Below are formation energy and density of states at the Fermi level of 7 crystals that contain germanium, calculated with rev-vdW-DF2 using Quantum ESPRESSO 7.5.

| crystal | structure | formation energy (eV/atom) | DOS at the Fermi level (states/eV per atom) |
|---|---|---|---|
| Al2Ge2Se2S3 | P3m1 | -0.67 | 0.012 |
| GeSnTe2 | Pmn2_1 | -0.16 | 0.023 |
| Ga2Ge2Se2S3 | P3m1 | -0.43 | 0.091 |
| GeSe | NiAs type | -0.18 | 0.128 |
| CdGeS2 | I4/mcm | -0.18 | 0.364 |
| CdGeTe2 | I4/mcm | 0.01 | 0.431 |
| CdGeSe2 | I4/mcm | -0.10 | 0.440 |

Crystals with a higher density of states at the Fermi level mostly have a higher formation energy too. One exception is GeSe. Its density of states at the Fermi level is higher than that of GeSnTe2 (0.128 states/eV per atom vs 0.023 states/eV per atom), but its formation energy is lower (-0.18 eV/atom vs -0.16 eV/atom).